**Calculated formation energy and density of states at the Fermi level of crystals that contain barium**

Calculations with PBE, run in GPAW, supply the formation energy and density of states at the Fermi level of the 7 crystals that contain barium in the table.

| crystal | formation energy (eV/atom) | DOS at the Fermi level (states/eV per atom) |
|---|---|---|
| Ba2TiNbO6 (P4/mmm) | -2.967 | 0.213 |
| BaCaTiNbO6 (P4mm) | -2.947 | 0.221 |
| BaPd2As2 (I4/mmm) | -0.741 | 0.431 |
| BaNi2As2 (I4/mmm) | -0.654 | 0.771 |
| BaCo2As2 (I4/mmm) | -0.600 | 0.708 |
| BaMnPbSb (Imm2) | -0.290 | 0.669 |
| BaMnPbBi (Imm2) | -0.215 | 0.681 |

- Of all entries, BaNi2As2 shows the highest density of states at the Fermi level (0.771 states/eV per atom), while Ba2TiNbO6 shows the lowest (0.213 states/eV per atom).
- As a rule, the crystals with the higher formation energy also show the higher density of states at the Fermi level.
- BaMnPbSb and BaNi2As2 run against this trend: BaMnPbSb has the higher formation energy (-0.290 eV/atom against -0.654 eV/atom), yet its density of states at the Fermi level is lower, 0.669 states/eV per atom against 0.771 states/eV per atom.